For 12 crystals that contain aluminium the band gaps were computed with vdW-DF-cx, using SIESTA, and the results are listed below. For the structures themselves, a relaxation with r2SCAN was done first, and these calculations start from it. The mean atomic mass column comes from the chemical formula alone, not from the calculations.

```
crystal              mean atomic mass (u)  band gap (eV)
TiNbAl3IrRu4 (Amm2)                    82          0.000
LiZr2AlO6 (Pmm2)                       31          2.200
Sc2AlBiO6 (P-6m2)                      42          1.986
AlN (wurtzite)                         20          4.430
Ti5Al2C3 (R-3m)                        33          0.000
AlF3 (ReO3 type)                       21          7.756
Al2GaInO6 (R3)                         33          3.255
Ti5AlSb2 (I4/mcm)                      64          0.000
AlIn4BBi4P2 (C222)                    116          0.000
AlGaInP3 (I4mm)                        51          0.000
AlGaIn2AsP3 (Cm)                       62          0.886
LuAl2CNO (R-3m)                        45          0.197
```

Crystals with a larger band gap tend to have a lower mean atomic mass, though this is a tendency rather than a strict rule. An example that does not fit is AlGaIn2AsP3 against Ti5Al2C3: 0.886 eV against 0.000 eV in band gap, but 62 u against 33 u in mean atomic mass, so the mean atomic mass of AlGaIn2AsP3 is higher.